**Table of band gap and effective electron mass for crystals that contain sodium**

Calculated with PBE in VASP: band gap and effective electron mass for 10 crystals that contain sodium. Mean atomic mass is not a calculated result. It follows from the formula.

```
crystal              band gap (eV)  mean atomic mass (u)  electron mass (mₑ)
KNaH2S2 (Pccm)                 3.0                 21.37               0.434
Na7AgO4 (R-3m)                 0.9                 27.73               0.435
NaLi3Nb4O12 (R3)               3.9                 30.37               2.342
Na5AuSO2 (P4/mmm)              2.0                 41.78               0.466
Na2SnCl6 (Fm-3m)               2.3                 41.93               0.460
NaLiNbSbS6 (R3)                0.6                 43.70               0.345
NaAuC2N2 (R-3)                 1.8                 45.33               0.311
Rb2NaBiCl6 (P4/mmm)            1.6                 61.56               0.253
NaLiCu2Te2 (P-3m1)             0.8                 68.70               0.121
Na5AuSb2 (R-3m)                0.3                 69.43               0.390
```

Of all entries, NaLi3Nb4O12 has the largest effective electron mass, 2.342 mₑ, and NaLiCu2Te2 the smallest effective electron mass, 0.121 mₑ. On the whole, effective electron mass runs against mean atomic mass: the higher the mean atomic mass, the smaller the effective electron mass, with exceptions. Compare Na5AuSO2 and KNaH2S2. Na5AuSO2 has a higher mean atomic mass (41.78 u vs 21.37 u), but its effective electron mass is larger: 0.466 mₑ vs 0.434 mₑ. Effective electron mass averages 1.081 mₑ over the 3 crystals that contain oxygen and 0.331 mₑ over the remaining ones.